## Table of distance to the site's neighbours, gap between filled and empty levels and change in volume per atom for tellurium-doped crystals

The table lists distance to the site's neighbours, gap between filled and empty levels and change in volume per atom for 12 tellurium-doped crystals. All values were calculated with GFN1-xTB in tblite.

| crystal | crystal structure | defect | mean distance to neighbours (Å) | gap between filled and empty levels (eV) | change in volume (%) |
|---|---|---|---|---|---|
| WS2 | P6_3/mmc | Te-doped, cell of 24 atoms | 2.71 | 1.56 | 1.27 |
| WSe2 | P6_3/mmc | Te-doped, cell of 24 atoms | 2.71 | 1.10 | 0.16 |
| WMoSe4 | P-6m2 | Te-doped, cell of 24 atoms | 2.73 | 0.96 | −0.12 |
| WMoSe2S2 | P3m1 | Te-doped, cell of 48 atoms | 2.73 | 0.96 | −0.04 |
| ZrSeS | Imma | Te-doped, cell of 24 atoms | 2.91 | 0.25 | 0.37 |
| AgI | I4/mmm | Te-doped, −0.8% biaxial strain in the (001) plane, cell of 32 atoms | 2.83 | 0.00 | 0.30 |
| CuI | wurtzite | Te-doped, cell of 36 atoms | 2.54 | 0.00 | −0.79 |
| B3AsP2 | Imm2 | Te-doped, cell of 30 atoms | 2.21 | 0.00 | 1.73 |
| CuCl | zinc blende | Te-doped, cell of 32 atoms | 2.50 | 0.00 | 1.62 |
| GaB4P5 | Cm | Te-doped, cell of 30 atoms | 2.30 | 0.00 | 2.52 |
| B2AsN | P-4m2 | Te-doped, cell of 32 atoms | 2.17 | 0.00 | 4.18 |
| BP | wurtzite | Te-doped, cell of 36 atoms | 2.21 | 0.00 | 2.65 |

Of all crystals in the table, Te-doped B2AsN has the largest change in volume per atom, with 4.18 %. Te-doped CuI has the smallest, with −0.79 %. The data show an inverse tendency. A larger change in volume per atom generally comes with a smaller distance to the site's neighbours. Compare Te-doped ZrSeS with Te-doped CuI. The change in volume per atom is 0.37 % for Te-doped ZrSeS and −0.79 % for Te-doped CuI, so it is larger for Te-doped ZrSeS. The distance to the site's neighbours is 2.91 Å for Te-doped ZrSeS and 2.54 Å for Te-doped CuI, which is larger for Te-doped ZrSeS.